Below are the distance to the site's neighbours, density of states near the Fermi level and maximum atomic spin moment of 9 point defects in crystals that contain iron. All values were calculated with PBEsol, using VASP 6.6.1.

| crystal | crystal structure | defect | mean distance to neighbours (Å) | DOS within 0.4 eV of the Fermi level (states/eV per atom) | max. spin moment of an atom (μB) |
|---|---|---|---|---|---|
| Mn2Fe3Ni7 | Fmmm | 14.3% Ag | 2.59 | 0.967 | 3.113 |
| FeNi6Pt | Fm-3m | Ag-doped, cell of 32 atoms | 2.53 | 1.172 | 2.943 |
| Fe4N | Pm-3m | 12.5% O | 1.89 | 1.068 | 2.917 |
| Fe3CoNiPd | P4mm | 16.7% Al | 2.52 | 0.888 | 2.895 |
| Fe2NiPd | P4/mmm | 12.5% Co | 2.57 | 0.802 | 2.736 |
| Fe3Co | P4/mmm | 25% Mn | 2.41 | 0.904 | 2.364 |
| ZrFe2 | cubic Laves | 25% Ta | 2.86 | 1.052 | 1.656 |
| LiFeAs | P4/nmm | Ge-doped, cell of 24 atoms | 2.35 | 0.618 | 1.111 |
| Ga4FeCo3 | P4/mmm | 25% Al | 2.47 | 0.671 | 0.288 |

- The maximum atomic spin moment and the density of states near the Fermi level tend to rise together.
- Fe3CoNiPd with 16.7% Al and ZrFe2 with 25% Ta run against this tendency. Fe3CoNiPd with 16.7% Al has the larger maximum atomic spin moment, 2.895 μB against 1.656 μB, but its density of states near the Fermi level, 0.888 states/eV per atom, is lower than the 1.052 states/eV per atom of ZrFe2 with 25% Ta.
- Compare Ag-doped FeNi6Pt and Fe3CoNiPd with 16.7% Al: maximum atomic spin moment 2.943 μB and 2.895 μB, density of states near the Fermi level 1.172 states/eV per atom and 0.888 states/eV per atom. The first pair is close, the second is not.
- Highest value of density of states near the Fermi level: Ag-doped FeNi6Pt, 1.172 states/eV per atom. Lowest value: Ge-doped LiFeAs, 0.618 states/eV per atom.